## Calculated density, formation energy and mean nearest-neighbour distance for crystals of space group R3m that contain phosphorus

The following 7 crystals of space group R3m that contain phosphorus were calculated with PET-OMat-S in UPET. The table gives their density, formation energy and mean nearest-neighbour distance. No calculation is needed for the mean atomic mass, which is fixed by the formula.

\begin{tabular}{lrrrr}
\hline
crystal & density (g/cm³) & mean atomic mass (u) & formation energy (eV/atom) & mean nearest-neighbour distance (Å) \\
\hline
ZnPbAsP & 6.0 & 94.62 & 0.022 & 2.516 \\
ZnSnAsP & 4.9 & 72.50 & -0.133 & 2.493 \\
MgIrP2 & 5.5 & 69.62 & -0.196 & 2.322 \\
Ga5Sb2P3 & 4.7 & 68.51 & -0.232 & 2.441 \\
GaIn3P4 & 4.5 & 67.26 & -0.255 & 2.503 \\
ZnGeAsP & 4.5 & 60.98 & -0.076 & 2.413 \\
Li2Zn2AsP & 4.1 & 41.76 & -0.541 & 2.515 \\
\hline
\end{tabular}

Ranked by formation energy, the crystals largely follow the same ranking in density, but the match is not exact. One exception is ZnGeAsP compared with MgIrP2. Its formation energy of -0.076 eV/atom exceeds the -0.196 eV/atom of MgIrP2, while its density of 4.5 g/cm³ is lower than the 5.5 g/cm³ of MgIrP2. Across the table, ZnPbAsP is at the top end of the formation energy range with 0.022 eV/atom, and Li2Zn2AsP is at the bottom end with -0.541 eV/atom. For ZnGeAsP -0.076 eV/atom, ZnSnAsP -0.133 eV/atom, ZnPbAsP 0.022 eV/atom, where only one element changes down a group, the formation energy neither rises nor falls consistently.